Calculated outward shift of the neighbours, defect formation energy, density of states near the Fermi level and maximum shift of a host atom of point defects in crystals that contain carbon

The following table contains calculated values of the outward shift of the neighbours, defect formation energy, density of states near the Fermi level and maximum shift of a host atom for 6 point defects in crystals that contain carbon. The calculations were carried out in the unnamed code with r2SCAN.

| crystal | crystal structure | defect | mean outward shift of neighbours (Å) | defect formation energy (eV) | DOS within 0.4 eV of the Fermi level (states/eV per atom) | max. shift of a host atom (Å) |
|---|---|---|---|---|---|---|
| Hf2Ti2C3N | R-3m | N vacancy, cell of 31 atoms | 0.1 | 2.895 | 0.227 | 0.087 |
| Si2Ge3C | P3m1 | Ge-on-C antisite, cell of 54 atoms | 0.3 | -2.232 | 0.090 | 0.289 |
| Ta2Nb4C3 | Cm | Nb vacancy (site 3 of 4), cell of 26 atoms | 0.1 | 5.057 | 0.434 | 0.101 |
| Ta2CN | Cmc2_1 | Ta vacancy, cell of 31 atoms | 0.2 | 4.027 | 0.425 | 0.211 |
| Si3Ge3SnC | Pmm2 | Ge vacancy (next to 2 Si and 2 Sn), cell of 31 atoms | -0.5 | 0.510 | 0.164 | 1.760 |
| VSiC2 | P3m1 | C vacancy (site 1 of 6), cell of 47 atoms | -0.2 | 1.419 | 0.367 | 0.195 |

For most entries, a higher defect formation energy is accompanied by a higher density of states near the Fermi level. An exception is found in the N vacancy in Hf2Ti2C3N and the C vacancy in VSiC2: the N vacancy in Hf2Ti2C3N has the higher defect formation energy of the two (2.895 eV against 1.419 eV), yet its density of states near the Fermi level is lower than that of the C vacancy in VSiC2 (0.227 states/eV per atom against 0.367 states/eV per atom). In this set, the defect formation energy is highest for the Nb vacancy in Ta2Nb4C3 and lowest for the Ge-on-C antisite in Si2Ge3C, with values of 5.057 eV and -2.232 eV. Only neutral defects were considered, and the pure elements were taken as the source and sink of the exchanged atoms.